The table lists the longitudinal speed of sound and bulk modulus of 20 crystals of space group P4/mmm, calculated with PBE in VASP.

| crystal | longitudinal speed of sound (km/s) | bulk modulus (GPa) |
|---|---|---|
| CuRu3 | 6.0 | 246.82 |
| Co2RhRu | 6.2 | 235.56 |
| KTa2AgO6 | 6.4 | 196.43 |
| FeSi2 | 8.4 | 183.00 |
| TaCu | 4.3 | 176.39 |
| CoCu | 5.2 | 165.59 |
| AlNi | 6.6 | 159.48 |
| CoAu | 4.0 | 158.19 |
| CdCo2Si | 5.6 | 157.38 |
| TaNbGe2 | 4.8 | 147.93 |
| Cd2SeS | 4.1 | 65.79 |
| MgZnSe2 | 4.7 | 65.00 |
| AlSnAsSe | 4.5 | 61.93 |
| YAlIn2 | 4.0 | 58.52 |
| InH2F | 5.0 | 53.51 |
| MgSnSe2 | 4.3 | 52.64 |
| Ca2ZnCdSe4 | 4.3 | 52.62 |
| CdPbSe2 | 3.4 | 50.64 |
| ZnSnPF | 3.8 | 47.33 |
| La2MgZn | 3.6 | 38.95 |

The longitudinal speed of sound mostly follows the bulk modulus. A crystal whose bulk modulus is higher usually also has a higher longitudinal speed of sound. CoAu and InH2F break the pattern. CoAu has the higher bulk modulus, 158.19 GPa to 53.51 GPa, but its longitudinal speed of sound is lower, 4.0 km/s to 5.0 km/s. The highest longitudinal speed of sound in the table belongs to FeSi2 (8.4 km/s), the lowest to CdPbSe2 (3.4 km/s). The bulk modulus hardly separates AlNi (159.48 GPa) from CoAu (158.19 GPa). The longitudinal speed of sound does, at 6.6 km/s against 4.0 km/s.